# Computed mean nearest-neighbour distance and surface energy of films that contain cobalt

We report the mean nearest-neighbour distance and surface energy of 9 films that contain cobalt. All values were computed with EAM in LAMMPS 22 Jul 2025.

| crystal | crystal structure | film | mean nearest-neighbour distance (Å) | surface energy (J/m²) |
|---|---|---|---|---|
| CoAg(11-20) | WC type | 5.4 Å | 2.524 | 1.3 |
| Co2Ag(110) | I4/mmm | 7.5 Å | 2.500 | 1.5 |
| Fe2CoCu(110) | Pmmm | 8.3 Å | 2.488 | 1.5 |
| Fe2Co(001) | Fmmm | 12.1 Å | 2.460 | 1.5 |
| FeCo(010) | Imma | 7.9 Å | 2.431 | 1.8 |
| Co2Cu4Ag(100) | C2/m | 15.8 Å | 2.516 | 1.8 |
| CoNi2Pd(010) | C2/m | 5.2 Å | 2.479 | 1.9 |
| Co2Cu3(001) | Immm | 6.3 Å | 2.500 | 2.3 |
| CoPt(101) | P4/mmm | 8.7 Å | 2.571 | 2.4 |

Among these crystals, the mean nearest-neighbour distance is largest for CoPt(101) (2.571 Å). It is smallest for FeCo(010) (2.431 Å). In this set, the mean nearest-neighbour distance does not follow the surface energy in any clear way.